For 13 chlorine vacancies, the table shows defect formation energy and outward shift of the neighbours. These are results of MACE-MPA-0 calculations run in MACE.

```
crystal	crystal structure	defect	defect formation energy (eV)	mean outward shift of neighbours (Å)
NaMnCl3	R-3	Cl vacancy, cell of 29 atoms	2.84	0.36
AlCl3	–	Cl vacancy, sheet, cell of 31 atoms	0.42	0.31
K3Mn2Cl7	I4/mmm	Cl vacancy (site 3 of 3), cell of 23 atoms	2.42	0.28
Cd2HgCl6	–	Cl vacancy (next to 3 Cd), sheet, cell of 26 atoms	2.32	0.27
CdCl2	–	Cl vacancy, sheet, cell of 35 atoms	2.68	0.25
Li6MgCl8	Fm-3m	Cl vacancy (6-fold site), cell of 29 atoms	3.38	0.19
BaCl2	Pnma	Cl vacancy (3-fold site), cell of 23 atoms	3.72	0.19
PbCl2	fluorite	Cl vacancy, cell of 23 atoms	2.57	0.11
SrCl2	fluorite	Cl vacancy, cell of 23 atoms	-0.74	0.10
BaHfCCl	R3m	Cl vacancy, cell of 27 atoms	3.91	0.00
La5Pb3Cl	P6_3/mcm	Cl vacancy, cell of 35 atoms	3.97	-0.04
YClO	P4/nmm	Cl vacancy, cell of 23 atoms	2.97	-0.06
CsRbCl2O6	R3m	Cl vacancy (site 2 of 2), cell of 29 atoms	1.51	-0.51
```

The outward shift of the neighbours ranges from -0.51 Å for the Cl vacancy in CsRbCl2O6 to 0.36 Å for the Cl vacancy in NaMnCl3. The defect formation energy and the outward shift of the neighbours show no obvious connection here.